Here we look at 10 crystals of two elements. For each one, vdW-DF-C09 calculations in SIESTA gave the formation energy and density shown in the table.

```
crystal             formation energy (eV/atom)  density (g/cm³)
KH (rock salt)                          -0.389              1.5
SiC (NiAs type)                          0.486              3.9
Si3N4 (Fd-3m)                           -1.390              3.9
Al2Cu (I4/mcm)                          -0.162              4.4
GaSe (P6_3mc)                           -0.586              5.0
GaSb (P4_2/mnm)                         -0.019              5.1
SnP (rock salt)                         -0.094              5.8
ScAg (CsCl type)                        -0.316              6.6
TaTe4 (P4/mcc)                          -0.219              8.0
Pd3Sn (Cu3Au type)                      -0.506             11.4
```

Compare the formation energy and density columns: no clear pattern links them. The formation energy ranges from -1.390 eV/atom for Si3N4 up to 0.486 eV/atom for SiC.